The effective hole mass and band gap in this table come from r2SCAN calculations in VASP and cover 10 crystals of space group I-4. I used structures that had already been relaxed with PBEsol. The mean atomic mass needs no calculation and follows directly from each formula.

| crystal | hole mass (mₑ) | band gap (eV) | mean atomic mass (u) |
|---|---|---|---|
| Si4SnC5 | 0.47 | 1.974 | 29 |
| Si4PbC5 | 0.48 | 2.276 | 38 |
| ZrHf2TiSe8 | 0.40 | 0.480 | 94 |
| YTi2NbO8 | 1.92 | 2.863 | 34 |
| ZnAlGaSe4 | 0.38 | 2.537 | 68 |
| MgZrHfPbO6 | 0.90 | 3.631 | 60 |
| LiH2N | 3.95 | 3.942 | 6 |
| MgCd2HgTe4 | 0.23 | 1.214 | 120 |
| Zr2HfSiO8 | 2.13 | 4.712 | 43 |
| BPSe4 | 0.41 | 1.251 | 60 |

Where the effective hole mass is larger, the band gap is usually larger too. One case against the trend: for Si4SnC5 the effective hole mass is 0.47 mₑ and the band gap is 1.974 eV, for ZnAlGaSe4 the effective hole mass is 0.38 mₑ and the band gap is 2.537 eV. The larger effective hole mass here comes with the smaller band gap. Of all entries, LiH2N has the largest effective hole mass, at 3.95 mₑ, and MgCd2HgTe4 has the smallest, at 0.23 mₑ. Of the entries, 3 contain selenium. Their mean effective hole mass is 0.40 mₑ, while the other crystals come to 1.44 mₑ.